**Iron vacancies in crystals that contain cobalt: maximum shift of a host atom and outward shift of the neighbours**

Here we report the maximum shift of a host atom and outward shift of the neighbours for 10 iron vacancies in crystals that contain cobalt, all calculated with MACE-MPA-0 using MACE 0.3.16.

```
crystal    crystal structure                                                                                              defect  max. shift of a host atom (Å)  mean outward shift of neighbours (Å)
FeCo2Si              Heusler                                                                        Fe vacancy, cell of 31 atoms                           0.04                                -0.019
Ga5Fe3Co8               R-3m                                                          Fe vacancy (site 1 of 2), cell of 47 atoms                           0.04                                -0.027
FeCo4                 I4/mmm                                                                        Fe vacancy, cell of 24 atoms                           0.14                                -0.053
FeCoNi                  P3m1                                                                        Fe vacancy, cell of 26 atoms                           0.05                                -0.026
Fe3CoB2                 Fmm2  Fe vacancy (next to 4 B, 3 Co and 8 Fe), +1.6% biaxial strain in the (010) plane, cell of 23 atoms                           0.08                                -0.030
AlFeCo2              Heusler                                                                        Fe vacancy, cell of 31 atoms                           0.02                                 0.004
Fe6CoPt                 R-3m                                         Fe vacancy (next to 3 Co, 10 Fe and 1 Pt), cell of 31 atoms                           0.08                                -0.011
Al3FeCo4               Im-3m                                                                        Fe vacancy, cell of 31 atoms                           0.03                                 0.018
FeCoB                   Ima2                               Fe vacancy, +1.5% biaxial strain in the (001) plane, cell of 23 atoms                           0.08                                -0.032
FeCo                    R-3m                                                                        Fe vacancy, cell of 31 atoms                           0.06                                -0.043
```

Crystals with a larger maximum shift of a host atom mostly have a smaller outward shift of the neighbours. The tendency does not hold for the Fe vacancy in Fe6CoPt and the Fe vacancy in Ga5Fe3Co8. Although the Fe vacancy in Fe6CoPt has a larger maximum shift of a host atom (0.08 Å, against 0.04 Å for the Fe vacancy in Ga5Fe3Co8), its outward shift of the neighbours of -0.011 Å is larger than the -0.027 Å of the Fe vacancy in Ga5Fe3Co8. The Fe vacancy in Fe3CoB2 also breaks the tendency: its maximum shift of a host atom of 0.08 Å is larger than the 0.06 Å of the Fe vacancy in FeCo, yet its outward shift of the neighbours of -0.030 Å is larger than the -0.043 Å of the Fe vacancy in FeCo.